Listed here are densities of states near the Fermi level for 14 crystals of space group R3m. The values were obtained from calculations with PBE in Quantum ESPRESSO. Before these calculations, the structures were relaxed with PBEsol. The mean atomic mass is derived from the chemical formula rather than from the calculations.

| crystal | DOS within 0.2 eV of the Fermi level (states/eV per atom) | mean atomic mass (u) |
|---|---|---|
| TiTaC | 0.670 | 80 |
| Si5GeC2 | 0.247 | 30 |
| Si2GeC | 0.127 | 35 |
| TiNbGeC | 0.568 | 56 |
| HfTaC | 0.602 | 124 |
| TiNbSiC | 0.589 | 45 |
| TiCuW2 | 1.069 | 120 |
| B2AsN | 0.049 | 28 |
| ZrTaC | 0.624 | 95 |
| Ga2AsN | 0.126 | 57 |
| Hf3CN | 0.598 | 112 |
| VMo2Si2N5 | 0.438 | 37 |
| Si3Pb | 0.109 | 73 |
| TiBiO3 | 0.598 | 61 |

Where the density of states near the Fermi level is higher, the mean atomic mass is usually higher too. An exception is seen for TiNbSiC and Si3Pb: TiNbSiC has the higher density of states near the Fermi level of the two (0.589 states/eV per atom against 0.109 states/eV per atom), yet its mean atomic mass is lower (45 u against 73 u). Among the listed crystals, 5 contain titanium. Their mean density of states near the Fermi level is 0.699 states/eV per atom, compared with 0.324 states/eV per atom for the rest.